### Computed maximum shift of a host atom, outward shift of the neighbours and defect formation energy of magnesium vacancies in crystals that contain oxygen

Below are the maximum shift of a host atom, outward shift of the neighbours and defect formation energy of 15 magnesium vacancies in crystals that contain oxygen, all calculated with MACE-MPA-0+D3(BJ) in MACE 0.3.16.

```
crystal     crystal structure                                                               defect  max. shift of a host atom (Å)  mean outward shift of neighbours (Å)  defect formation energy (eV)
MgCuO3                    R-3                                         Mg vacancy, cell of 39 atoms                           0.18                                  0.02                           7.8
MgZnSi2O6                  R3                                         Mg vacancy, cell of 39 atoms                           0.30                                  0.05                           7.2
Mg2SiGeO6                  R3                           Mg vacancy (site 1 of 2), cell of 39 atoms                           0.19                                  0.06                           7.6
MgCdSn2O6                  R3                                         Mg vacancy, cell of 39 atoms                           0.17                                  0.08                           8.3
MgO                 rock salt                                         Mg vacancy, cell of 31 atoms                           0.09                                  0.09                           1.7
Mg2SiO4                spinel                                         Mg vacancy, cell of 55 atoms                           0.15                                  0.09                           6.8
Mg2Al3GaO8                 Cm                           Mg vacancy (site 2 of 2), cell of 27 atoms                           0.14                                  0.10                           7.9
Mg3ZnO4                 Pm-3m                                         Mg vacancy, cell of 31 atoms                           0.11                                  0.10                           6.6
Mg5ZnO6                  Cmmm                           Mg vacancy (site 3 of 3), cell of 23 atoms                           0.21                                  0.11                           7.5
Mg2SnO4                spinel                                         Mg vacancy, cell of 27 atoms                           0.14                                  0.12                           9.0
MgZn4O5                  R-3m                                         Mg vacancy, cell of 39 atoms                           0.13                                  0.12                           6.0
MgZn3O4                  Pmm2  Mg vacancy, −1% biaxial strain in the (001) plane, cell of 31 atoms                           0.16                                  0.13                           7.2
Mg6ZnCdO8              P4/mmm                           Mg vacancy (site 1 of 3), cell of 31 atoms                           0.23                                  0.14                           5.8
Mg3Zn5O8                 Amm2                           Mg vacancy (site 2 of 2), cell of 31 atoms                           0.21                                  0.17                           7.3
MgZnO2                    R3m                                         Mg vacancy, cell of 27 atoms                           0.19                                  0.18                           7.5
```

The highest defect formation energy belongs to the Mg vacancy in Mg2SnO4 (9.0 eV), while the Mg vacancy in MgO has the lowest (1.7 eV). Between the defect formation energy and the outward shift of the neighbours there is no clear connection in these results. With 7.2 eV for the Mg vacancy in MgZnSi2O6 and 7.3 eV for the Mg vacancy in Mg3Zn5O8, the defect formation energy is close, but the outward shift of the neighbours comes out at 0.05 Å and 0.17 Å respectively. For the defects, I assumed neutral charge, with energies given for exchange of atoms with the pure elements.